### Worked example: Drude plasma energy and c-axis product of resistivity and mean free path of crystals that contain titanium

We start from a table of 12 crystals that contain titanium. For each one it gives the Drude plasma energy and c-axis product of resistivity and mean free path, as calculated with PBEsol in GPAW 26.7.0.

| crystal | Drude plasma energy (eV) | c-axis product of resistivity and mean free path (×10⁻¹⁶ Ω m²) |
|---|---|---|
| TiTaAlW (P4mm) | 3.03 | 21.791 |
| Ti2Ag (I4/mmm) | 3.99 | 9.922 |
| Ti2VC3 (P-3m1) | 4.08 | 11.218 |
| TiAl (P-3m1) | 4.38 | 29.065 |
| TiTaC2 (R3m) | 4.39 | 12.975 |
| TiNbC (R3m) | 4.45 | 8.117 |
| TiTaAl2 (P4/mmm) | 5.17 | 10.257 |
| TiAl2 (P-3m1) | 5.44 | 10.047 |
| TiTaC2 (P4/mmm) | 6.32 | 9.122 |
| TiTa2C3 (P-3m1) | 6.66 | 8.526 |
| TiTaW2 (P4mm) | 6.71 | 7.194 |
| TiTaNb2 (P4mm) | 7.02 | 5.477 |

The c-axis product of resistivity and mean free path ranges from 5.477 ×10⁻¹⁶ Ω m² for TiTaNb2 up to 29.065 ×10⁻¹⁶ Ω m² for TiAl. Crystals with a larger c-axis product of resistivity and mean free path mostly have a lower Drude plasma energy. A case that runs against it is TiTaC2 (R3m), whose c-axis product of resistivity and mean free path of 12.975 ×10⁻¹⁶ Ω m² exceeds the 9.922 ×10⁻¹⁶ Ω m² of Ti2Ag, while its Drude plasma energy of 4.39 eV is higher than the value for Ti2Ag, 3.99 eV. Splitting the table helps: the 4 crystals that contain aluminium average 17.790 ×10⁻¹⁶ Ω m² in c-axis product of resistivity and mean free path, while the others average 9.069 ×10⁻¹⁶ Ω m².